Calculations with rSCAN in GPAW 26.7.0 gave minimum direct gap, effective electron mass and ionisation energy for 6 single layers, as tabulated below. Geometries come from an earlier relaxation with r2SCAN+D3(BJ).

| crystal | minimum direct gap (eV) | electron mass (mₑ) | ionisation energy (eV) |
|---|---|---|---|
| MoS2 | 1.777 | 0.441 | 6.203 |
| GaTe | 2.330 | 0.271 | 5.569 |
| SiS2 | 2.614 | 0.280 | 5.908 |
| BiClO | 3.959 | 0.289 | 7.741 |
| YCl3 | 5.518 | 1.701 | 8.802 |
| AlCl3 | 6.265 | 1.306 | 8.329 |

Minimum direct gap and ionisation energy tend to rise together: where minimum direct gap is larger, ionisation energy is usually higher. GaTe and MoS2 run against this tendency. GaTe has the larger minimum direct gap, 2.330 eV against 1.777 eV, yet its ionisation energy is lower: 5.569 eV against 6.203 eV. The 3 crystals that contain chlorine have a mean minimum direct gap of 5.247 eV. The others average 2.240 eV.